This entry covers 8 gold-doped crystals. Their gap between filled and empty levels and maximum atomic spin moment were calculated with HSE06@PBE, using GPAW 26.7.0. The crystal structures had been relaxed with PBEsol before these calculations.

\begin{tabular}{lrrrr}
\hline
crystal & crystal structure & defect & gap between filled and empty levels (eV) & max. spin moment of an atom (μB) \\
\hline
MgF2 & P4\_2/mnm & Au-doped, cell of 24 atoms & 2.598 & 0.654 \\
BeF2 & P6\_222 & Au-doped, cell of 27 atoms & 2.934 & 0.633 \\
Rb2MgF4 & I4/mmm & Au-doped, cell of 35 atoms & 2.464 & 0.620 \\
ZnN2O6 & Pa-3 & Au-doped, cell of 36 atoms & 2.274 & 0.524 \\
MgAlInO4 & R3m & Au-doped, cell of 28 atoms & 1.626 & 0.469 \\
Mg3Zn2O5 & C2/m & Au-doped, cell of 30 atoms & 1.771 & 0.468 \\
CsCdBr3 & P6\_3/mmc & Au-doped, cell of 30 atoms & 1.335 & 0.355 \\
Al2CdS4 & I-4 & Au-doped, cell of 35 atoms & 0.823 & 0.265 \\
\hline
\end{tabular}

- A larger maximum atomic spin moment usually goes with a larger gap between filled and empty levels here. This is a tendency, not a strict rule.
- Au-doped MgF2 has a larger maximum atomic spin moment than Au-doped BeF2, at 0.654 μB against 0.633 μB. Yet its gap between filled and empty levels is smaller, at 2.598 eV against 2.934 eV.
- Averaged over the 3 crystals that contain fluorine, the maximum atomic spin moment is 0.636 μB. Averaged over all others, it is 0.416 μB.
- Au-doped MgF2 has the largest maximum atomic spin moment in the table, at 0.654 μB. Au-doped Al2CdS4 has the smallest, at 0.265 μB.